Computed effective hole mass and band gap for crystals that contain sulfur

Calculations with mBJ in VASP have now been completed for 16 crystals that contain sulfur, and the table presents the resulting effective hole mass and band gap. The geometries were not relaxed in the present calculations. They had been relaxed earlier with PBE. The mean atomic mass is included for reference. It is obtained from the formula and does not depend on the calculations.

| crystal | mean atomic mass (u) | hole mass (mₑ) | band gap (eV) |
|---|---|---|---|
| Li3PSe2S2 (P-42m) | 34 | 2.1 | 2.7 |
| CsLi3S2 (P-3m1) | 36 | 3.4 | 4.4 |
| SiGeS4 (I-4) | 38 | 1.6 | 3.2 |
| ScAl3Ga4S12 (R3) | 39 | 1.3 | 2.2 |
| Si2SnS6 (C2) | 41 | 1.8 | 2.2 |
| Al2SeS (Pmn2_1) | 41 | 1.7 | 2.7 |
| MgZn2Cd2S5 (R3m) | 54 | 0.7 | 3.0 |
| K3BiS4 (Cmc2_1) | 57 | 1.8 | 1.9 |
| TaNbS5 (Cm) | 62 | 1.1 | 0.8 |
| SiTeS (I2_12_12_1) | 63 | 0.9 | 1.6 |
| Zn3HgS4 (P3m1) | 66 | 0.7 | 2.0 |
| HfSn3S8 (R-3m) | 66 | 1.3 | 1.5 |
| Zn6Hg2SeS7 (P3m1) | 69 | 0.8 | 2.0 |
| Si2Te3S (C2) | 79 | 1.0 | 1.7 |
| Cd4TeSe2S (Amm2) | 96 | 0.4 | 1.4 |
| SnPbTeS (R3m) | 121 | 0.2 | 0.7 |

On the whole, mean atomic mass and effective hole mass move in opposite directions across the table, although individual crystals depart from this. HfSn3S8 and MgZn2Cd2S5 form an exception: the higher mean atomic mass belongs to HfSn3S8 (66 u, compared with 54 u), whereas its effective hole mass (1.3 mₑ) is larger than that of MgZn2Cd2S5 (0.7 mₑ). Whether every one of these crystals can be prepared is not shown by calculations of this kind, and some exist only on paper.